Using VASP with PBE+rVV10L, the minimum direct gap and ionisation energy were calculated for 9 sheets that contain sulfur. The table shows the results. Structures were not relaxed with the method used here but earlier, with PBE+D3(BJ).

```
crystal,form,minimum direct gap (eV),ionisation energy (eV)
HfSeS,2 layers,1.558,5.72
BiSbS3,2 layers,0.796,5.78
WS3,2 layers,1.076,5.83
PtSeS,single layer,1.685,5.91
Al2SeS,single layer,2.678,6.03
GaS,single layer,2.663,6.31
ZrS2,"turned 180°, S over a deeper S",1.622,6.35
ZrHf2S6,2 layers,1.164,6.35
ZrHfS4,2 layers,1.023,6.36
```

The ionisation energy ranges from 5.72 eV for HfSeS to 6.36 eV for ZrHfS4. Sorting by minimum direct gap does not bring the ionisation energy into any recognisable order for this set. Averaged over the 3 crystals that contain zirconium, the ionisation energy is 6.35 eV, compared with 5.93 eV for the rest.